**Calculated values for crystals of two elements: minimum direct gaps**

For 11 crystals of two elements, the minimum direct gaps were computed with PySCF using PBE. The values are collected in the table below. Geometries were taken from an earlier relaxation with PBEsol. Only the mean atomic mass is independent of the calculations. It is obtained from the formula of each crystal.

```
crystal	mean atomic mass (u)	minimum direct gap (eV)
B6As (R-3m)	20	2.78
InS (Pnnm)	73	1.56
Si3Ge (R3)	39	0.81
GeTe (R3m)	100	0.46
PbSe (rock salt)	143	0.29
Na2S (antifluorite)	26	2.48
Ba3Ge2 (P4_32_12)	111	0.47
Si3Ge (P-6m2)	39	0.74
InBr (CsCl type)	97	0.78
Ag2Se (Cmcm)	98	0.57
Si3Ge (P3m1)	39	0.70
```

Crystals with a larger minimum direct gap tend to have a lower mean atomic mass. The tendency is not without exceptions. Thus InS has a larger minimum direct gap than Si3Ge (P-6m2) (1.56 eV against 0.74 eV), yet its mean atomic mass is higher: 73 u compared with 39 u. No crystal in the table exceeds B6As in minimum direct gap (2.78 eV), and none falls below PbSe (0.29 eV).